**Crystals of three elements: minimum direct gaps**

Listed are 6 crystals of three elements with their minimum direct gaps, as calculated with PBE0 in VASP 6.6.1. All structures had been relaxed with r2SCAN before these calculations. Mean atomic masses are taken from the formulas, not from the calculations.

```
crystal   structure  minimum direct gap (eV)  mean atomic mass (u)
Rb3W2Cl9   P6_3/mmc                     2.75                 67.37
LuYO3          Pnma                     6.82                 62.37
HfSnO4           Cm                     5.33                 60.20
AlIn5N6        P31m                     1.97                 57.09
Be2TeSe       I-42d                     3.62                 56.15
MnCO3          R-3c                     6.25                 22.99
```

The minimum direct gap and the mean atomic mass show no clear relation in this table. Separating the 3 crystals that contain oxygen gives a mean minimum direct gap of 6.13 eV for them and 2.78 eV for the rest. The minimum direct gap ranges from 1.97 eV for AlIn5N6 to 6.82 eV for LuYO3.